**Worked example: formation energy, volume per atom and maximum atomic spin moment of crystals that contain nickel**

Consider the following 11 crystals that contain nickel. Their formation energy, volume per atom and maximum atomic spin moment were calculated using VASP at the PBE+U level, and the results are given in the table.

```json
[
  {"crystal": "ZnNi7O8 (Amm2)", "formation energy (eV/atom)": -1.16, "volume per atom (Å³)": 11.1, "max. spin moment of an atom (μB)": 1.79},
  {"crystal": "NiCu6O4 (P2_12_12)", "formation energy (eV/atom)": -0.60, "volume per atom (Å³)": 12.2, "max. spin moment of an atom (μB)": 1.75},
  {"crystal": "La4Co2NiO10 (I4/mmm)", "formation energy (eV/atom)": -2.76, "volume per atom (Å³)": 12.2, "max. spin moment of an atom (μB)": 1.64},
  {"crystal": "NaNiSbO4 (Imma)", "formation energy (eV/atom)": -1.79, "volume per atom (Å³)": 12.8, "max. spin moment of an atom (μB)": 1.78},
  {"crystal": "Na3Ni2F7 (I4/mmm)", "formation energy (eV/atom)": -2.63, "volume per atom (Å³)": 13.0, "max. spin moment of an atom (μB)": 1.82},
  {"crystal": "VNiF5 (C2/c)", "formation energy (eV/atom)": -2.79, "volume per atom (Å³)": 13.1, "max. spin moment of an atom (μB)": 1.92},
  {"crystal": "Mn2NiO2F5 (P-1)", "formation energy (eV/atom)": -2.25, "volume per atom (Å³)": 13.1, "max. spin moment of an atom (μB)": 3.89},
  {"crystal": "EuNi8Ge3 (C2/c)", "formation energy (eV/atom)": -0.31, "volume per atom (Å³)": 13.3, "max. spin moment of an atom (μB)": 6.66},
  {"crystal": "NiAg2P2O7 (C2/c)", "formation energy (eV/atom)": -1.90, "volume per atom (Å³)": 14.4, "max. spin moment of an atom (μB)": 1.81},
  {"crystal": "SrNiSe2O6 (C2/c)", "formation energy (eV/atom)": -1.76, "volume per atom (Å³)": 15.8, "max. spin moment of an atom (μB)": 1.77},
  {"crystal": "Gd3NiIr (C2/m)", "formation energy (eV/atom)": -0.52, "volume per atom (Å³)": 23.9, "max. spin moment of an atom (μB)": 7.03}
]
```

- The formation energy is highest for EuNi8Ge3 (−0.31 eV/atom) and lowest for VNiF5 (−2.79 eV/atom).
- In this table there is no clear relation between the volume per atom and the formation energy.
- If we group together the 3 crystals that contain fluorine, their formation energies average −2.56 eV/atom. The other crystals average −1.35 eV/atom.
- Compare VNiF5 and EuNi8Ge3. Their volumes per atom are nearly equal (13.1 Å³ and 13.3 Å³), whereas the formation energy is −2.79 eV/atom for the one and −0.31 eV/atom for the other.

Calculations of this sort leave open whether all of these crystals can be made. Some of them exist only on paper.